### Calculated band gap, ionisation energy and electron affinity of films with (100) faces

The table below lists the band gap, ionisation energy and electron affinity of 14 films with (100) faces. All values were calculated with r2SCAN+D3(BJ) in VASP. Structural relaxation had been carried out separately, with PBE, prior to these calculations.

```
crystal         crystal structure    film  band gap (eV)  ionisation energy (eV)  electron affinity (eV)
BaCdSbF(100)               P4/nmm   9.3 Å            1.1                   3.335                    2.25
CuSbS2(100)                  Pnma   9.2 Å            0.4                   4.645                    4.21
In3SbP2(100)                I-4m2   6.6 Å            0.4                   4.893                    4.46
AgInTe2(100)              P-42_1m   3.7 Å            0.8                   5.221                    4.46
In2AsP(100)                Pmn2_1   8.6 Å            1.3                   5.315                    4.00
Al2GaAs2N(100)               Imm2   5.7 Å            0.9                   5.417                    4.50
CdHg4Se5(100)               I-4m2   6.6 Å            0.9                   5.573                    4.64
Al3AsP2(100)                I-4m2   5.9 Å            0.6                   5.719                    5.10
In2SeS2(100)                   C2  14.8 Å            0.9                   6.201                    5.34
ZnCd2S3(100)                I-4m2   8.1 Å            2.2                   6.226                    4.05
MgH2(100)                  rutile   9.0 Å            4.0                   6.412                    2.39
CdSO4(100)                 Pmn2_1  13.2 Å            3.4                   8.015                    4.62
SnSiO4(100)                   I-4   8.0 Å            3.6                   8.816                    5.23
SiO2(100)                  rutile  12.7 Å            5.3                   9.040                    3.69
```

The band gap and the ionisation energy tended to rise together: where the band gap was larger, the ionisation energy was usually higher as well. This did not hold for BaCdSbF(100) and Al3AsP2(100). The band gap of BaCdSbF(100), 1.1 eV, exceeded that of Al3AsP2(100), 0.6 eV, but the ionisation energy of BaCdSbF(100) was lower, at 3.335 eV against 5.719 eV.